**Computed elastic constant C44, elastic constant C12 and mean nearest-neighbour distance for a set of crystals that contain magnesium**

The following table collects elastic constant C44, elastic constant C12 and mean nearest-neighbour distance for 12 crystals that contain magnesium. These are calculated values, obtained with MACE-MPA-0 using MACE 0.3.16. The column with the mean atomic mass is not calculated. Its values follow from the formula of each crystal.

| crystal | structure | C44 (GPa) | mean atomic mass (u) | C12 (GPa) | mean nearest-neighbour distance (Å) |
|---|---|---|---|---|---|
| La2MgPb | P6_3/mmc | 13.9 | 127.3 | 30.8 | 3.04 |
| Mg4InSb | R-3m | 14.7 | 55.6 | 29.6 | 2.89 |
| Mg2CdAs2 | P-4m2 | 23.2 | 62.2 | 32.7 | 2.74 |
| MgHg4S5 | I-4m2 | 24.6 | 98.7 | 27.6 | 2.56 |
| Mg2MnIn | Heusler | 30.4 | 54.6 | 40.7 | 2.96 |
| MgZn2Se3 | P-3m1 | 33.4 | 65.3 | 45.5 | 2.69 |
| Mg2InPd | F-43m | 49.4 | 67.5 | 68.6 | 2.89 |
| Mg2Co3Ni3C2 | P-4m2 | 57.7 | 42.6 | 93.7 | 2.04 |
| Mg3CdSiSnO8 | R3m | 59.0 | 32.9 | 110.2 | 1.91 |
| MgAl3GaCdO8 | R3m | 59.5 | 29.7 | 113.0 | 1.96 |
| Mg3SeO6 | R-3 | 75.6 | 24.8 | 83.5 | 1.90 |
| Mg2ZnCoO4 | P4mm | 90.0 | 29.6 | 79.3 | 2.14 |

There is a tendency in the table for the elastic constant C12 to be higher where the elastic constant C44 is higher. Mg2ZnCoO4 and Mg3CdSiSnO8 are one example that goes against this tendency. Mg2ZnCoO4 has the higher elastic constant C44 (90.0 GPa against 59.0 GPa), but its elastic constant C12 is lower: 79.3 GPa against 110.2 GPa. The same kind of exception appears for MgHg4S5 and La2MgPb. Although the elastic constant C44 of MgHg4S5 (24.6 GPa) is higher than that of La2MgPb (13.9 GPa), the elastic constant C12 of MgHg4S5 (27.6 GPa) is lower than that of La2MgPb (30.8 GPa). If we take the 4 crystals that contain oxygen, their mean elastic constant C12 is 96.5 GPa. For the remaining crystals it is 46.1 GPa.